Maximum atomic spin moment and density of states near the Fermi level for a set of crystals that contain cobalt

This table holds calculated maximum atomic spin moment and density of states near the Fermi level for 13 crystals that contain cobalt. The method is rVV10, the unnamed program. The formula alone fixes the mean atomic mass, so it is not a result of the calculations.

```
crystal,structure,max. spin moment of an atom (μB),DOS within 0.2 eV of the Fermi level (states/eV per atom),mean atomic mass (u)
CsLiCoF4,P4/mmm,2.51,0.646,39.3
CoPd5I2,I4/mmm,2.33,1.093,105.6
In3Co2Au3,P3m1,1.79,0.631,131.7
CoCuSe2,P-4m2,1.55,1.087,70.1
Co3BN3,P4/mmm,1.25,0.745,32.8
CdCoPb2O4,P4/mmm,1.14,0.605,81.2
CoHgPb2O4,P4/mmm,1.13,0.565,92.2
Ga2CoS4,P-3m1,0.92,0.241,46.7
CoPS3,C2/m,0.83,0.321,37.2
Co2CCl2,P-3m1,0.79,0.534,40.2
Al2Co,CdI2 type,0.59,0.603,37.6
Al2CoAg,P4/mmm,0.58,0.306,55.2
CoSBr,Pmmn,0.05,0.278,57.0
```

The maximum atomic spin moment mostly rises with the density of states near the Fermi level: a higher density of states near the Fermi level tends to mean a larger maximum atomic spin moment. One exception is Al2Co. Its density of states near the Fermi level is higher than that of Ga2CoS4, 0.603 states/eV per atom against 0.241 states/eV per atom, but its maximum atomic spin moment is smaller, 0.59 μB against 0.92 μB. The maximum atomic spin moment is largest for CsLiCoF4 and smallest for CoSBr, at 2.51 μB and 0.05 μB.